## Computed band gaps for crystals of space group Imm2 that contain arsenic

Below are 10 crystals of space group Imm2 that contain arsenic with their band gaps, calculated with LDA using Quantum ESPRESSO 7.5. Mean atomic masses were taken from the formulas rather than calculated.

```json
[
  {"crystal": "GaIn2AsP2", "band gap (eV)": 0.5, "mean atomic mass (u)": 72.71},
  {"crystal": "In2BAsP2", "band gap (eV)": 0.2, "mean atomic mass (u)": 62.89},
  {"crystal": "In3SbAsP", "band gap (eV)": 0.0, "mean atomic mass (u)": 95.35},
  {"crystal": "AlIn6Sb3As4", "band gap (eV)": 0.0, "mean atomic mass (u)": 98.63},
  {"crystal": "Ga3SbAsP", "band gap (eV)": 0.3, "mean atomic mass (u)": 72.80},
  {"crystal": "B3SbAsP", "band gap (eV)": 0.5, "mean atomic mass (u)": 43.35},
  {"crystal": "Nb2AsP", "band gap (eV)": 0.0, "mean atomic mass (u)": 72.93},
  {"crystal": "Al3SbAsP", "band gap (eV)": 1.0, "mean atomic mass (u)": 51.43},
  {"crystal": "AlIn2As3", "band gap (eV)": 0.3, "mean atomic mass (u)": 80.23},
  {"crystal": "Al2Ga2InAs5", "band gap (eV)": 0.7, "mean atomic mass (u)": 68.28}
]
```

Where the mean atomic mass is higher, the band gap is usually smaller. GaIn2AsP2 and In2BAsP2 go against this. GaIn2AsP2 has the higher mean atomic mass (72.71 u against 62.89 u), yet its band gap is larger (0.5 eV against 0.2 eV). In the series B3SbAsP 0.5 eV, Al3SbAsP 1.0 eV, Ga3SbAsP 0.3 eV, In3SbAsP 0.0 eV, one element moves down its group, but the band gap neither rises nor falls throughout.